Calculated outward shift of the neighbours and maximum shift of a host atom of point defects in crystals that contain arsenic

The following values of outward shift of the neighbours and maximum shift of a host atom were computed for 10 point defects in crystals that contain arsenic. All calculations were performed with PET-OMat-S in UPET.

| crystal | crystal structure | defect | mean outward shift of neighbours (Å) | max. shift of a host atom (Å) |
|---|---|---|---|---|
| In2AsN | R3m | In vacancy (3-fold site), −2% biaxial strain in the (0001) plane, cell of 27 atoms | 0.413 | 0.4 |
| SrFe2As2 | I4/mmm | As-on-Fe antisite, cell of 25 atoms | 0.282 | 0.3 |
| Ga2SbAs | Pmm2 | Sb-on-As antisite (site 2 of 2), cell of 24 atoms | 0.122 | 0.1 |
| Ga3AsP2 | P3m1 | As-on-P antisite (site 2 of 2), cell of 24 atoms | 0.060 | 0.1 |
| AlGa2InAs4 | Pm | Ga-on-Al antisite, cell of 32 atoms | 0.011 | 0.0 |
| AlGa3In2As6 | P3m1 | Ga-on-As antisite (site 4 of 6), cell of 36 atoms | -0.013 | 0.1 |
| Ga3InAs4 | P-43m | As vacancy, cell of 31 atoms | -0.103 | 0.9 |
| CaAgAs | P-62m | As vacancy (next to 6 Ag and 3 Ca), cell of 26 atoms | -0.118 | 0.2 |
| Al6AsP5 | Pmm2 | P vacancy (site 2 of 3), cell of 23 atoms | -0.128 | 0.3 |
| AlAs | wurtzite | As vacancy, cell of 35 atoms | -0.172 | 0.2 |

At one end of the range lies the As vacancy in Ga3InAs4, whose maximum shift of a host atom of 0.9 Å is the largest in the table. At the other end lies the Ga-on-Al antisite in AlGa2InAs4, with 0.0 Å. No clear relation between the outward shift of the neighbours and the maximum shift of a host atom can be seen in this table.